On the surface energy and mean nearest-neighbour distance of films that contain cobalt

Calculations with PBE in Quantum ESPRESSO 7.5 were made for 16 films that contain cobalt, and the surface energy and mean nearest-neighbour distance obtained from them are listed below.

```
crystal,crystal structure,film,surface energy (J/m²),mean nearest-neighbour distance (Å)
FeCo2(0001),CdI2 type,6.2 Å,2.156,2.489
LaCoSi(100),P4/nmm,6.1 Å,1.181,2.482
GaCo(110),CsCl type,16.3 Å,1.354,2.461
CdCo2Si(110),P4/mmm,3.9 Å,1.654,2.461
Fe2CoNi(100),I-4m2,5.3 Å,2.352,2.453
CoNiPd(11-20),P3m1,5.3 Å,1.788,2.419
FeCo(010),P2_1/m,6.0 Å,2.320,2.408
CoPdAs(010),Pnma,3.7 Å,1.317,2.380
CoAuGe2(100),Pmn2_1,5.5 Å,0.943,2.379
MnCoAs2(100),Pmn2_1,3.4 Å,0.610,2.365
CoGe(001),P2_13,7.0 Å,1.294,2.356
Co2NiSi6(100),Immm,3.8 Å,1.510,2.298
CoNiSi2(010),Pmc2_1,11.7 Å,2.938,2.255
FeCoB2(100),Pmn2_1,6.0 Å,3.012,1.926
Co3NiPd2O6(100),C2/m,14.2 Å,1.002,1.893
YCoC2(010),Amm2,9.0 Å,2.296,1.798
```

Of all the crystals listed, FeCo2(0001) had the largest mean nearest-neighbour distance and YCoC2(010) the smallest. The mean nearest-neighbour distance and the surface energy did not show any clear connection here. For FeCo2(0001) and LaCoSi(100), the mean nearest-neighbour distance was almost the same (2.489 Å and 2.482 Å), while the surface energy was not (2.156 J/m² and 1.181 J/m²).